**Calculated volume per atom, band gap and density of crystals that contain germanium**

optB88-vdW calculations in VASP 6.6.1 give the volume per atom, band gap and density shown below for 8 crystals that contain germanium.

| crystal | structure | volume per atom (Å³) | band gap (eV) | density (g/cm³) |
|---|---|---|---|---|
| GeSe2 | Ibam | 29.4 | 0.543 | 4.339 |
| GePb4C | P3m1 | 28.0 | 0.000 | 9.031 |
| SiGeSn | P3m1 | 26.8 | 0.000 | 4.527 |
| GeS | Pnma | 21.7 | 1.208 | 4.003 |
| Si3Ge | R3m | 21.1 | 0.635 | 3.083 |
| TiPtGe2 | Pmc2_1 | 17.2 | 0.000 | 9.347 |
| Cu2Ge | P-62m | 13.9 | 0.000 | 7.949 |
| MgGeN2 | Pna2_1 | 12.1 | 2.572 | 4.271 |

Where the band gap is larger, the density is usually lower. This does not hold for MgGeN2 and Si3Ge. Although MgGeN2 has the larger band gap (2.572 eV against 0.635 eV), its density of 4.271 g/cm³ is higher than the 3.083 g/cm³ of Si3Ge.